The table below gives the defect formation energy and maximum shift of a host atom of 9 silicon interstitials in crystals that contain silicon, calculated with PET-MAD-S 1.6 in UPET.

```
crystal     crystal structure                             defect  defect formation energy (eV)  max. shift of a host atom (Å)
Si2Sn                    P3m1  Si interstitial, cell of 25 atoms                         3.114                          1.910
Si4GeC3                 P-43m  Si interstitial, cell of 65 atoms                         3.539                          1.872
SrSi2                  P4_332  Si interstitial, cell of 25 atoms                         2.479                          1.209
Hf6AlSiC4               P-6m2  Si interstitial, cell of 37 atoms                        -0.352                          0.478
Hf2PtIrSi2             Pmc2_1  Si interstitial, cell of 25 atoms                         4.469                          0.419
SiGe2Sn                 P-4m2  Si interstitial, cell of 33 atoms                         3.396                          0.133
Si4Ge                    Imm2  Si interstitial, cell of 31 atoms                         3.972                          0.085
Si3Ge5                   Pmm2  Si interstitial, cell of 33 atoms                         3.940                          0.081
Ti2CoNiSi8               Cmmm  Si interstitial, cell of 25 atoms                         0.366                          0.068
```

No clear trend links the maximum shift of a host atom to the defect formation energy in the data shown. The defects are neutral, and their energies are for atoms exchanged with the pure elements.